The table below holds the lattice parameter a and density of states near the Fermi level of 7 crystals of space group P4/nmm, obtained from optPBE-vdW calculations performed in VASP 6.6.1. The mean atomic mass is not a calculated result but follows from the chemical formula.

| crystal | a (Å) | mean atomic mass (u) | DOS within 0.2 eV of the Fermi level (states/eV per atom) |
|---|---|---|---|
| La2BiN | 4.85 | 125 | 0.1 |
| La2AsN | 4.70 | 92 | 0.1 |
| La2PN | 4.65 | 81 | 0.1 |
| TiCuW | 3.18 | 98 | 0.5 |
| TiCuMo | 3.17 | 69 | 0.6 |
| TiNbCu | 3.24 | 68 | 0.9 |
| TiTaCu | 3.24 | 97 | 1.0 |

Crystals with a larger lattice parameter a tend to have a lower density of states near the Fermi level. TiTaCu departs from this trend: its lattice parameter a of 3.24 Å exceeds the 3.17 Å of TiCuMo, yet its density of states near the Fermi level of 1.0 states/eV per atom is higher than the 0.6 states/eV per atom of TiCuMo. Although TiCuW and TiNbCu share almost the same lattice parameter a (3.18 Å, 3.24 Å), their densities of states near the Fermi level differ clearly, at 0.5 states/eV per atom and 0.9 states/eV per atom. Averaged over the 3 crystals that contain lanthanum, the lattice parameter a is 4.73 Å. The remaining crystals average 3.21 Å. La2BiN has the largest lattice parameter a in the table at 4.85 Å, while TiCuMo has the smallest at 3.17 Å.